### Volume per atom, effective electron mass, formation energy and effective hole mass of crystals that contain magnesium

The volume per atom, effective electron mass, formation energy and effective hole mass of 6 crystals that contain magnesium are listed in the table below. All values were calculated at the PBE level with VASP.

| crystal | volume per atom (Å³) | electron mass (mₑ) | formation energy (eV/atom) | hole mass (mₑ) |
|---|---|---|---|---|
| MgPbC2N4 (C2/m) | 14.203 | 0.4 | −0.26 | 0.44 |
| Mg6TeSe2S3 (P3m1) | 25.989 | 0.2 | −1.25 | 0.49 |
| MgSe (P6_3mc) | 26.903 | 0.2 | −1.26 | 0.56 |
| MgIn4CdSe8 (F-43m) | 27.267 | 0.1 | −0.62 | 0.89 |
| MgZn5Pb2Te8 (P3m1) | 34.009 | 0.6 | −0.42 | 0.48 |
| MgZnCd2Te4 (Aem2) | 34.011 | 0.1 | −0.55 | 0.22 |

Crystals with a higher formation energy tend to have a smaller effective hole mass. Contrary to this tendency, MgPbC2N4 has a higher formation energy than MgZnCd2Te4 (−0.26 eV/atom against −0.55 eV/atom), while its effective hole mass is larger (0.44 mₑ against 0.22 mₑ). Among the crystals considered, MgPbC2N4 has the highest formation energy, at −0.26 eV/atom, while the lowest formation energy, −1.26 eV/atom, is obtained for MgSe.